## Density, lattice parameter c and density of states near the Fermi level for a set of crystals of space group P6_3/mmc that contain nitrogen: calculated values

The table below lists the density, lattice parameter c and density of states near the Fermi level of 6 crystals of space group P6_3/mmc that contain nitrogen, calculated with HSE06 in the unnamed code.

| crystal | density (g/cm³) | c (Å) | DOS within 0.2 eV of the Fermi level (states/eV per atom) |
|---|---|---|---|
| Ti2AlN | 4.4 | 13.567 | 0.36 |
| V2AlN | 5.3 | 12.997 | 0.43 |
| Nb2AlN | 6.9 | 14.326 | 0.20 |
| MoN | 9.3 | 11.313 | 0.27 |
| YTaN2 | 10.4 | 11.016 | 0.02 |
| CdWN2 | 12.1 | 11.769 | 0.05 |

- The largest lattice parameter c in the table belongs to Nb2AlN (14.326 Å), the smallest to YTaN2 (11.016 Å).
- Across the table, the lattice parameter c tends to decrease as the density increases, though not in every case.
- One departure from the trend concerns Nb2AlN and Ti2AlN. With a density of 6.9 g/cm³, Nb2AlN lies above Ti2AlN at 4.4 g/cm³, but its lattice parameter c, 14.326 Å, is larger than that of Ti2AlN, 13.567 Å.
- Among the crystals in the table, 3 contain aluminium. Their mean lattice parameter c is 13.630 Å, while that of the rest is 11.366 Å.